### Crystals of space group P-4m2: volume per atom and Young's modulus

We calculated the volume per atom and Young's modulus of 15 crystals of space group P-4m2 with PET-MAD-S 1.6, using UPET 0.3.1, and collected the results in the table below. Unlike the other columns, the mean atomic mass needs no calculation. The formula gives it.

```
crystal       volume per atom (Å³)  mean atomic mass (u)  Young's modulus (GPa)
HfWSi4Sn2O16                  10.6                  40.3                 275.30
Si3C                          14.5                  24.1                 195.08
HfTaC2                        14.8                  95.9                 213.56
Li2Zn2SbP                     18.2                  49.6                  95.80
MgNb6In                       18.7                  87.1                  25.39
GeSn2C                        21.8                  80.5                  95.74
AlInB2Sb4                     24.5                  81.3                  92.88
Zn6Te5S                       26.9                  88.5                  65.68
AlIn5As6                      27.4                  87.6                  69.12
HgCdSe2                       29.3                 117.7                  37.56
Al3InSb4                      30.8                  85.4                  62.87
Cd6Te5S                       33.4                 112.0                  36.46
Hg6Te5S                       33.8                 156.1                  34.58
Hg4Te3Se                      34.1                 158.0                  30.06
RbK3Bi8                       36.3                 156.2                  27.82
```

Where the volume per atom is larger, the Young's modulus is usually lower. The tendency does not hold for Al3InSb4 and MgNb6In. With 30.8 Å³, Al3InSb4 has a larger volume per atom than MgNb6In (18.7 Å³), while its Young's modulus, 62.87 GPa, is higher than that of MgNb6In (25.39 GPa). Here is a series in which a single element moves down its group: Zn6Te5S 65.68 GPa, Cd6Te5S 36.46 GPa, Hg6Te5S 34.58 GPa. The Young's modulus goes down at every step.